**Band gap, effective hole mass and effective electron mass of crystals that contain yttrium**

This report covers 10 crystals that contain yttrium. Their band gap, effective hole mass and effective electron mass were obtained from optB88-vdW calculations carried out with SIESTA. The crystal structures were relaxed beforehand with r2SCAN, a different method from the one used for these values.

| crystal | band gap (eV) | hole mass (mₑ) | electron mass (mₑ) |
|---|---|---|---|
| Ba4Y2ScSbSe10 (Cm) | 1.2 | 2.20 | 0.509 |
| Y2Sc2InN5 (C2/m) | 0.8 | 0.55 | 0.362 |
| Y6ScInN8 (C2/m) | 0.5 | 0.51 | 0.273 |
| YScInN3 (C2/m) | 0.9 | 0.50 | 0.385 |
| Ba4Y2ScAlSe10 (Cm) | 1.6 | 0.49 | 0.492 |
| Ba4Y2ScInSe10 (Cm) | 1.5 | 0.49 | 0.484 |
| Y2Sc5InN8 (Pm) | 0.4 | 0.45 | 0.260 |
| YScGaN3 (C2/m) | 0.7 | 0.44 | 0.386 |
| Y6Sc4GaInN12 (C2/m) | 0.5 | 0.42 | 0.261 |
| YScAlN3 (C2/m) | 0.4 | 0.41 | 0.304 |

Most crystals with a larger effective electron mass also show a larger band gap, but this holds as a tendency rather than a rule. Compare YScAlN3 with Y6Sc4GaInN12. Although YScAlN3 has a larger effective electron mass (0.304 mₑ versus 0.261 mₑ), its band gap is smaller (0.4 eV versus 0.5 eV).